Results for crystals that contain cobalt: degree of spin polarisation near the Fermi level, maximum atomic spin moment and Fermi velocity

For this table we calculated the degree of spin polarisation near the Fermi level, maximum atomic spin moment and Fermi velocity of 7 crystals that contain cobalt, using revPBE as implemented in GPAW 26.7.0. We started from structures that had been relaxed with PBE. Mean atomic masses are taken from the formulas and are not part of the calculated output.

| crystal | mean atomic mass (u) | degree of spin polarisation (%) | max. spin moment of an atom (μB) | mean Fermi velocity (×10⁵ m/s) |
|---|---|---|---|---|
| AlCoRuGe (P4mm) | 64.9 | 14 | 0.5 | 4.28 |
| MnCoPd2 (Pmmm) | 81.7 | 63 | 3.6 | 3.13 |
| AlFe2Co (P4/mmm) | 49.4 | 69 | 2.4 | 2.38 |
| FeCo2Pd (P4mm) | 70.0 | 62 | 2.8 | 3.40 |
| CoNiPdRu (Pmmm) | 81.3 | 18 | 1.9 | 2.65 |
| CoNiO2 (R-3m) | 37.4 | 100 | 2.4 | 1.29 |
| InCo2Sb (P-6m2) | 88.6 | 31 | 0.9 | 4.20 |

The degree of spin polarisation near the Fermi level mostly runs against the Fermi velocity: when the Fermi velocity is higher, the degree of spin polarisation near the Fermi level is usually lower. The trend does not hold for FeCo2Pd and CoNiPdRu. FeCo2Pd has a higher Fermi velocity than CoNiPdRu (3.40 ×10⁵ m/s and 2.65 ×10⁵ m/s). Its degree of spin polarisation near the Fermi level of 62 % is still higher than the 18 % of CoNiPdRu. The degree of spin polarisation near the Fermi level spans from 14 % for AlCoRuGe up to 100 % for CoNiO2.